For 8 crystals of space group P6_3, the formation energy and band gap were calculated with PBEsol using Quantum ESPRESSO, and the values are given below.

\begin{tabular}{lrr}
\hline
crystal & formation energy (eV/atom) & band gap (eV) \\
\hline
Si3Sb4 & 0.3667 & 0.0 \\
AgIO3 & -0.3245 & 2.0 \\
InIO3 & -0.5129 & 0.0 \\
La3AgGeS7 & -1.5866 & 1.8 \\
Y3AlCdS7 & -1.6539 & 2.1 \\
La3AgSiS7 & -1.6760 & 1.8 \\
RbNaBeF4 & -3.0134 & 6.3 \\
CsNaBeF4 & -3.0277 & 6.4 \\
\hline
\end{tabular}

Where the formation energy is higher, the band gap is mostly smaller. Against the trend, a higher formation energy is found for AgIO3 than for La3AgGeS7 (−0.3245 eV/atom and −1.5866 eV/atom), whereas the band gap of AgIO3 is larger: 2.0 eV, compared with 1.8 eV. It is known that band gaps from PBEsol are usually smaller than those measured.